## Maximum atomic spin moment and density of states near the Fermi level of crystals that contain nickel

The table below lists the maximum atomic spin moment and density of states near the Fermi level of 11 crystals that contain nickel, as calculated with r2SCAN in VASP 6.6.1. These calculations start from structures that had already been relaxed with PBEsol. It should be kept in mind that the mean atomic mass is determined by the formula, not by the calculations.

```
crystal	max. spin moment of an atom (μB)	mean atomic mass (u)	DOS within 0.2 eV of the Fermi level (states/eV per atom)
MnNiO2 (P4/mmm)	4.38	36.4	0.39
FeNiPd (Imm2)	3.17	73.7	0.58
FeCoNiPd (P2/m)	3.08	70.0	0.69
Co2NiCu2 (Immm)	1.83	60.7	0.73
Fe5CoNiPt (P4/mmm)	3.01	74.0	0.81
Ti2Ta2Co5Ni (P4mm)	1.46	81.1	0.85
MnCo3Ni (R3m)	2.84	58.1	0.90
MnCo2Ni4Pt (Pmm2)	3.46	75.3	0.91
Ni3Cu (Cmmm)	0.67	59.9	0.98
Co3NiPtRu5 (P4mm)	1.46	93.6	1.14
Ni2Cu2Ir (I4/mmm)	0.64	87.3	1.17
```

The maximum atomic spin moment is largest for MnNiO2, at 4.38 μB, and smallest for Ni2Cu2Ir, at 0.64 μB. In general, the maximum atomic spin moment decreases as the density of states near the Fermi level increases, although the correspondence is not strict.

MnCo2Ni4Pt departs from this tendency. Its density of states near the Fermi level is higher than that of Co2NiCu2 (0.91 states/eV per atom against 0.73 states/eV per atom), yet its maximum atomic spin moment is larger (3.46 μB against 1.83 μB). The mean maximum atomic spin moment is 1.05 μB among the 3 crystals that contain copper and 2.86 μB among those that do not.